For 10 crystals that contain iridium, GPAW calculations at the PBE level give the maximum atomic spin moment and volume per atom shown below. Unlike the other columns, mean atomic mass is taken from the formula rather than calculated.

| crystal | mean atomic mass (u) | max. spin moment of an atom (μB) | volume per atom (Å³) |
|---|---|---|---|
| BaMnIrAs2 (I-4m2) | 106.87 | 2.7 | 21.5 |
| AgIr (R-3m) | 150.05 | 0.3 | 15.8 |
| NiIr3 (Cu3Au type) | 158.84 | 0.5 | 13.8 |
| Fe2PdIr (P4/mmm) | 102.58 | 2.7 | 13.6 |
| NbCoNiIr (Pmmm) | 100.69 | 0.6 | 13.3 |
| Mn2CuIr (Pmmm) | 91.41 | 3.0 | 13.1 |
| NiCuIr (P3m1) | 104.82 | 0.6 | 12.7 |
| Ni2Cu3Ir (P3m1) | 83.37 | 0.6 | 12.3 |
| Co3Ir (P-6m2) | 92.25 | 1.8 | 12.2 |
| Co9Rh2Ir (P-62m) | 77.37 | 1.8 | 12.1 |

Of all entries, BaMnIrAs2 has the largest volume per atom (21.5 Å³) and Co9Rh2Ir the smallest (12.1 Å³). By and large, the crystals with the larger volume per atom are also those with the higher mean atomic mass.

BaMnIrAs2 and NiIr3 break the pattern. The volume per atom of BaMnIrAs2 is larger (21.5 Å³ against 13.8 Å³), but its mean atomic mass is lower (106.87 u against 158.84 u). With almost equal volumes per atom, 13.8 Å³ and 13.6 Å³, NiIr3 and Fe2PdIr still differ clearly in mean atomic mass: 158.84 u against 102.58 u.